Densities of states near the Fermi level for crystals that contain palladium

The densities of states near the Fermi level of 18 crystals that contain palladium were calculated with r2SCAN in VASP and are listed below. All structures were first relaxed with PBE. The column of mean atomic mass is derived from the formula alone.

<table>
<tr><th>crystal</th><th>mean atomic mass (u)</th><th>DOS within 0.2 eV of the Fermi level (states/eV per atom)</th></tr>
<tr><td>CoPd (P-3m1)</td><td>82.68</td><td>0.77</td></tr>
<tr><td>PrInPdO4 (I4mm)</td><td>60.88</td><td>1.18</td></tr>
<tr><td>Al4AuPd (R-3m)</td><td>68.55</td><td>0.33</td></tr>
<tr><td>Fe2Ni3Pd2Pt (Pmm2)</td><td>86.96</td><td>0.64</td></tr>
<tr><td>Pd5Pt (Pmmm)</td><td>121.20</td><td>1.97</td></tr>
<tr><td>CoPdPt2Si4 (Pm)</td><td>83.48</td><td>0.28</td></tr>
<tr><td>Pd4Ir2SiGe2 (Pm)</td><td>109.27</td><td>0.39</td></tr>
<tr><td>MnNiPdPt (Pmmm)</td><td>103.78</td><td>0.59</td></tr>
<tr><td>Ti2V2PdSi3 (Pm)</td><td>48.54</td><td>0.71</td></tr>
<tr><td>Al3CuPd3Pt (P4mm)</td><td>82.35</td><td>0.37</td></tr>
<tr><td>PdPt3Si2Ge2 (Pm)</td><td>111.64</td><td>0.24</td></tr>
<tr><td>Ni3PdSi2Ge2 (Pm)</td><td>60.49</td><td>0.27</td></tr>
<tr><td>CoPd (P3m1)</td><td>82.68</td><td>0.80</td></tr>
<tr><td>PdPtSi2 (Pmc2_1)</td><td>89.42</td><td>0.26</td></tr>
<tr><td>PdIr4Si (P-6m2)</td><td>150.56</td><td>0.77</td></tr>
<tr><td>In3Pd3Sn2 (R3m)</td><td>112.64</td><td>0.38</td></tr>
<tr><td>Ni3Ag2PdSn2 (Pm)</td><td>91.96</td><td>0.56</td></tr>
<tr><td>NiPdSi2 (Pmc2_1)</td><td>55.32</td><td>0.24</td></tr>
</table>

Mean atomic mass and density of states near the Fermi level appear unrelated in these data. Though PrInPdO4 and Ni3PdSi2Ge2 differ little in mean atomic mass (60.88 u against 60.49 u), their densities of states near the Fermi level differ clearly (1.18 states/eV per atom against 0.27 states/eV per atom).